## Computed longitudinal speed of sound, density and estimated Vickers hardness for a set of crystals that contain phosphorus

Each row gives the longitudinal speed of sound, density and estimated Vickers hardness of one of 15 crystals that contain phosphorus, as calculated with PET-OMAD-S in UPET.

```
crystal             longitudinal speed of sound (km/s)  density (g/cm³)  estimated Vickers hardness (GPa)
Ga3In3SbAs2P3 (Cm)                                4.36              5.1                              4.28
Al2Ga2Sb3P (Amm2)                                 4.51              4.6                              4.33
Al4SbAsP2 (P-42m)                                 5.95              3.3                              5.40
Ga4SbAs2P (Cm)                                    4.60              5.2                              5.41
Al3As2P (I-4m2)                                   6.09              3.3                              5.63
Al4As3P (P-43m)                                   5.96              3.4                              5.62
In4Sb3P (Pmm2)                                    3.63              5.5                              3.09
Al5Ga3As4P4 (Cm)                                  5.55              3.6                              5.10
AlGa7As5P3 (Cm)                                   5.10              4.7                              5.94
Al4Sb3P (Amm2)                                    4.92              3.9                              4.32
AlGa2In2As3P2 (Cm)                                4.76              4.8                              4.91
Ga5InAs2P4 (P1)                                   5.10              4.7                              5.84
Al3InAs3P (Pmm2)                                  5.29              4.0                              5.08
Al4Sb2AsP (Cm)                                    5.26              3.8                              4.93
GaInSbP (Pmm2)                                    4.14              5.2                              3.83
```

On the whole, sorting by longitudinal speed of sound also sorts by estimated Vickers hardness, with some departures. The tendency fails for Al4SbAsP2 and AlGa7As5P3. Although Al4SbAsP2 has the higher longitudinal speed of sound (5.95 km/s against 5.10 km/s), its estimated Vickers hardness is lower (5.40 GPa against 5.94 GPa). Averaged over the 11 crystals that contain arsenic, the estimated Vickers hardness is 5.29 GPa. For the remaining crystals it is 3.89 GPa.